### Fermi velocity and density of states near the Fermi level of crystals of two elements

I calculated the Fermi velocity and density of states near the Fermi level of 14 crystals of two elements with optB86b-vdW, using VASP, and the table lists the results. The structures used here had been relaxed beforehand with r2SCAN, not with the method of the calculations themselves. I did not calculate the mean atomic mass: it follows from the formula alone.

\begin{tabular}{lrrrr}
\hline
crystal & structure & mean Fermi velocity (×10⁵ m/s) & DOS within 0.2 eV of the Fermi level (states/eV per atom) & mean atomic mass (u) \\
\hline
NiSi & Pmmn & 5.910 & 0.279 & 43 \\
AgAu3 & Cu3Au type & 10.125 & 0.272 & 175 \\
RuW & Imma & 3.170 & 1.083 & 142 \\
LiBi & P4/mmm & 13.040 & 0.330 & 108 \\
ScS & rock salt & 7.086 & 0.545 & 39 \\
CoPt3 & Cu3Au type & 3.169 & 1.450 & 161 \\
TiAu & P4/nmm & 4.168 & 0.540 & 122 \\
LiIn & CsCl type & 12.180 & 0.304 & 61 \\
MgB2 & P6/mmm & 8.282 & 0.234 & 15 \\
Cu3Pd & Cu3Au type & 6.897 & 0.384 & 74 \\
VRu & Imma & 3.541 & 0.937 & 76 \\
CoSi2 & fluorite & 7.528 & 0.342 & 38 \\
WN & wurtzite & 3.537 & 0.705 & 99 \\
Cu3Au & Cu3Au type & 8.634 & 0.297 & 97 \\
\hline
\end{tabular}

The Fermi velocity ranges from 3.169 ×10⁵ m/s for CoPt3 to 13.040 ×10⁵ m/s for LiBi. A higher Fermi velocity mostly goes with a lower density of states near the Fermi level in this table. LiBi has a higher Fermi velocity than MgB2 (13.040 ×10⁵ m/s against 8.282 ×10⁵ m/s), yet its density of states near the Fermi level is higher: 0.330 states/eV per atom against 0.234 states/eV per atom.